The following table holds elastic constant C13 and volume per atom of 13 crystals that contain ruthenium, as computed with PET-OMat-S in UPET.

| crystal | structure | C13 (GPa) | volume per atom (Å³) |
|---|---|---|---|
| NbRuCN | R3m | 136.9 | 10.922 |
| Hf3RuN4 | R-3m | 175.7 | 11.102 |
| Fe2Ni2Ru | I4mm | 143.9 | 11.787 |
| NiRuSi3 | I4mm | 107.8 | 12.718 |
| Co2RhRu2 | R3m | 87.5 | 12.783 |
| Co3Ru2Si10 | I4/mmm | 148.0 | 13.795 |
| TiNiPtRu | P4mm | 191.9 | 14.048 |
| FeRuSi4 | R-3m | 157.9 | 14.118 |
| CoRu3Mo3 | R3m | 151.6 | 14.257 |
| NiPd2RuGe2 | P-4m2 | 143.1 | 14.720 |
| TaAlRhRu | P4mm | 189.1 | 14.837 |
| NbGaRhRu | P4mm | 189.4 | 15.056 |
| MgRuP2 | R3m | 61.1 | 20.752 |

TiNiPtRu has the highest elastic constant C13 in the table, at 191.9 GPa, and MgRuP2 the lowest, at 61.1 GPa. The elastic constant C13 does not follow the volume per atom in any clear way here.